The table lists 12 crystals of space group P6/mmm with their bulk modulus, elastic constant C33, minimum optical phonon frequency and formation energy. We calculated these values with PET-OMat-S, using UPET 0.3.1.

| crystal | bulk modulus (GPa) | C33 (GPa) | min. optical phonon at Γ (cm⁻¹) | formation energy (eV/atom) |
|---|---|---|---|---|
| TmCo3Ag2 | 119.25 | 226 | -45.38 | 0.083 |
| La2Pt3Ru3B4 | 198.25 | 285 | 57.08 | -0.507 |
| CeCo3Ag2 | 109.34 | 212 | -49.27 | 0.139 |
| LaNi2Si3 | 120.13 | 245 | 117.12 | -0.603 |
| KCo2Hg9 | 31.74 | 42 | 25.59 | 0.136 |
| TiB2 | 247.88 | 442 | 501.38 | -1.041 |
| BaZrNi10 | 138.55 | 253 | 77.11 | -0.045 |
| LuCo3P2 | 175.28 | 374 | 73.43 | -0.794 |
| ScCo3P2 | 179.77 | 380 | 109.31 | -0.748 |
| Mg2CrB6 | 173.51 | 306 | 139.83 | -0.190 |
| LaOs3Si2 | 202.63 | 310 | -55.11 | -0.406 |
| NaRu3Si2 | 148.88 | 269 | -111.40 | -0.071 |

The bulk modulus spans from 31.74 GPa for KCo2Hg9 to 247.88 GPa for TiB2. We observe a positive trend between the bulk modulus and the elastic constant C33. Exceptions may occur. Compare La2Pt3Ru3B4 with LuCo3P2. The bulk modulus is higher for La2Pt3Ru3B4 (198.25 GPa against 175.28 GPa). The elastic constant C33 is lower for La2Pt3Ru3B4 (285 GPa against 374 GPa). LaOs3Si2 and ScCo3P2 form one more exception. The higher bulk modulus belongs to LaOs3Si2 (202.63 GPa, compared with 179.77 GPa for ScCo3P2). The elastic constant C33 of LaOs3Si2, at 310 GPa, is lower than the 380 GPa found for ScCo3P2. The mean bulk modulus is 206.55 GPa over the 3 crystals that contain boron. It is 136.17 GPa over the remaining crystals. Negative entries in the phonon table denote imaginary frequencies. An imaginary frequency indicates that the structure is not stable in this form.